# Calculated volume per atom and formation energy of crystals of space group P-4m2

The following table contains calculated values of the volume per atom and formation energy for 9 crystals of space group P-4m2. The calculations were carried out in VASP 6.6.1 with PBE. It should be noted that the mean atomic mass is taken from the formula rather than from the calculations.

```
crystal	mean atomic mass (u)	volume per atom (Å³)	formation energy (eV/atom)
Hf3Ti5N8	55	10.5	-1.725
CrMo5Si2	73	14.3	-0.291
TiNbAl4Ru2	56	15.0	-0.446
Nd2FeCo3Si4	63	15.6	-0.733
Pr2Mn3CoGe4	80	17.7	-0.475
KLiPbN2	56	19.3	0.279
AlInAs2	73	26.3	-0.349
La2GaAgSb4	118	27.4	-0.661
In6Sb5As	114	35.3	-0.131
```

Crystals with a higher mean atomic mass mostly have a larger volume per atom as well. This does not hold for CrMo5Si2 and KLiPbN2. The mean atomic mass of CrMo5Si2 is higher (73 u against 56 u), but its volume per atom is smaller (14.3 Å³ against 19.3 Å³).